This table lists the work function, surface energy and mean nearest-neighbour distance of 20 films that contain tantalum. All values were calculated with r2SCAN in the unnamed plane-wave code.

```
crystal           crystal structure    film  work function (eV)  surface energy (J/m²)  mean nearest-neighbour distance (Å)
Y4TaN5(110)                      I4  15.8 Å                2.65                  1.884                                 2.22
HfTa2Nb2C5(010)                Imm2   6.7 Å                3.38                  1.628                                 2.18
TaNbC(11-20)                   P3m1   4.7 Å                3.49                  3.389                                 2.10
Ta4NbC4(001)                   I4/m   6.7 Å                3.51                  1.905                                 2.14
TaNbN(100)                   P4/nmm   6.3 Å                3.57                  2.611                                 2.11
Ta8W(100)                    I4/mmm  14.7 Å                3.81                  2.678                                 2.77
TaMo(100)                      Cmmm   9.7 Å                3.83                  3.494                                 2.68
TiTaC2(11-20)                  R-3m   9.3 Å                3.93                  3.801                                 2.12
Ta8Pt(100)                   I4/mmm  14.4 Å                3.96                  3.349                                 2.79
TaWC(11-20)                    P3m1   6.1 Å                3.97                  3.657                                 2.09
TaNbC2(11-20)                 P-6m2   7.4 Å                4.07                  2.472                                 2.08
TaC(110)                  rock salt   4.7 Å                4.14                  3.648                                 2.17
TaV2MoC4(010)                  C2/m   6.0 Å                4.26                  3.047                                 1.99
HfTa2C3(001)                   Immm   9.6 Å                4.28                  3.915                                 2.20
Ta2BP(11-20)                   R-3m   8.3 Å                4.39                  2.608                                 2.28
Ta2NbSi2Ge4(001)               C222  20.0 Å                4.41                  1.935                                 2.61
TaWN2(100)                     Imm2   5.8 Å                4.61                  2.574                                 2.09
TaNb(010)                      Cmmm  13.9 Å                4.70                  2.403                                 2.80
TaW(010)                       Cmmm  13.9 Å                4.87                  2.935                                 2.75
TaNb3S8(100)                   Cmmm   8.5 Å                5.26                  0.384                                 2.36
```

We see no clear connection between the work function and the mean nearest-neighbour distance of these crystals.